Collected here are the minimum direct gap, density and lattice parameter a of 10 crystals of space group I-42d, as obtained from LAK calculations in VASP 6.6.1. Unlike the other columns, the mean atomic mass is not calculated but follows directly from the formula.

\begin{tabular}{lrrrr}
\hline
crystal & minimum direct gap (eV) & density (g/cm³) & mean atomic mass (u) & a (Å) \\
\hline
MgSiN2 & 4.731 & 3.149 & 20.10 & 4.5809 \\
MgGeN2 & 3.369 & 4.317 & 31.24 & 4.6907 \\
MgGeP2 & 2.226 & 2.932 & 39.72 & 5.7705 \\
CdSiP2 & 1.992 & 3.829 & 50.61 & 5.7766 \\
CdGeP2 & 1.410 & 4.356 & 61.75 & 5.8589 \\
CdSiAs2 & 1.161 & 4.800 & 72.58 & 6.0211 \\
SiPbP2 & 0.764 & 5.153 & 74.31 & 6.6973 \\
GeSe2 & 2.313 & 4.361 & 76.86 & 5.9879 \\
InAgSe2 & 0.692 & 5.305 & 95.16 & 6.2912 \\
AlAuTe2 & 0.630 & 6.322 & 119.79 & 6.3747 \\
\hline
\end{tabular}

At one end of the range lies SiPbP2, with a lattice parameter a of 6.6973 Å. At the other lies MgSiN2, with 4.5809 Å. In most cases, a crystal with a higher mean atomic mass also has a larger lattice parameter a. An exception to the tendency is found in InAgSe2 and SiPbP2, where the mean atomic mass is higher for InAgSe2 (95.16 u versus 74.31 u) while the lattice parameter a of InAgSe2 is smaller (6.2912 Å versus 6.6973 Å).